Calculated density of states near the Fermi level and Fermi velocity of crystals that contain zinc

This table covers 19 crystals that contain zinc. For each it gives density of states near the Fermi level and Fermi velocity, as calculated with PBE using SIESTA 5.4.2.

```
crystal      structure  DOS within 0.2 eV of the Fermi level (states/eV per atom)  mean Fermi velocity (×10⁵ m/s)
Ti3Zn             Pmm2                                                      1.084                            1.44
Nb3Zn             Pmm2                                                      1.023                            2.94
La2ZnAu         P4/mmm                                                      0.925                            3.44
ZnCoO2            R-3m                                                      0.724                            1.25
SrHfZn2         P4/mmm                                                      0.608                            3.81
ZnFe2Co         P4/mmm                                                      0.547                            3.48
ZnPtAs2            R3m                                                      0.526                            5.71
ZnCuO2           P-6m2                                                      0.516                            2.92
Zn2FePd         P4/mmm                                                      0.463                            4.89
ZnAlPt    half-Heusler                                                      0.399                            9.71
ZnInNiP           P3m1                                                      0.393                            7.17
ZnAl2        CdI2 type                                                      0.339                           13.23
ZnGaAgPt         F-43m                                                      0.335                            9.92
MgZn2Hg        Heusler                                                      0.318                           13.56
ZnAu3       Cu3Au type                                                      0.308                           10.56
MgZn2Pd        Heusler                                                      0.279                           11.95
MgZn2Ag        Heusler                                                      0.246                           12.79
ZnSnO2           P-6m2                                                      0.171                            5.22
Zn2SeS            R-3m                                                      0.171                            3.62
```

Averaged over the 3 crystals that contain magnesium, the density of states near the Fermi level is 0.281 states/eV per atom. For the others it is 0.533 states/eV per atom. Most pairs of crystals follow one pattern. The one with the higher density of states near the Fermi level has the lower Fermi velocity. Compare ZnAl2 and ZnSnO2. The density of states near the Fermi level is higher for ZnAl2 (0.339 states/eV per atom) than for ZnSnO2 (0.171 states/eV per atom). The Fermi velocity is higher for ZnAl2 (13.23 ×10⁵ m/s) than for ZnSnO2 (5.22 ×10⁵ m/s). ZnAlPt against Zn2SeS is a further exception. For ZnAlPt the density of states near the Fermi level is 0.399 states/eV per atom, for Zn2SeS it is 0.171 states/eV per atom, so ZnAlPt has the higher density of states near the Fermi level. The Fermi velocity of ZnAlPt is 9.71 ×10⁵ m/s, which is higher than 3.62 ×10⁵ m/s.